For 14 crystals that contain nitrogen, the formation energy, volume per atom and density were calculated with PET-OMat-S in UPET. The values are given below. Values of mean atomic mass follow directly from the chemical formula.

```
crystal            mean atomic mass (u)  formation energy (eV/atom)  volume per atom (Å³)  density (g/cm³)
AlIn7Sb5N3 (P3m1)                 92.60                        0.20                 27.35             5.62
ZrHf2CN2 (C2/m)                   81.37                       −1.58                 12.14            11.13
HfNb2N3 (I4/mmm)                  67.72                       −1.27                 11.36             9.90
VInAsN (P3m1)                     63.67                       −0.20                 17.99             5.88
Nb6CN5 (P2/m)                     53.29                       −0.87                 11.17             7.92
Zr2NbN3 (P-3m1)                   52.90                       −1.53                 11.75             7.48
Zr4C3N (R-3m)                     51.87                       −1.18                 12.85             6.70
ScAlInN3 (Imm2)                   38.13                       −0.86                 11.07             5.72
Al2GaP2N (Cm)                     33.27                       −0.61                 16.89             3.27
Sc3GaN4 (I4/mmm)                  32.58                       −1.44                 11.20             4.83
Ti5CN4 (R-3m)                     30.74                       −1.61                  9.73             5.24
Ti3CN2 (P-3m1)                    30.60                       −1.50                  9.81             5.18
Sc2CN (R-3m)                      28.98                       −1.06                 12.20             3.94
Li4PC2N3 (Amm2)                   12.48                       −0.54                 14.73             1.41
```

Crystals with a larger volume per atom mostly have a higher formation energy as well. An exception is ZrHf2CN2: its volume per atom is larger than that of ScAlInN3 (12.14 Å³ against 11.07 Å³), yet its formation energy is lower (−1.58 eV/atom against −0.86 eV/atom). Whether each of these crystals can actually be made is not established by such calculations, and some are known only on paper.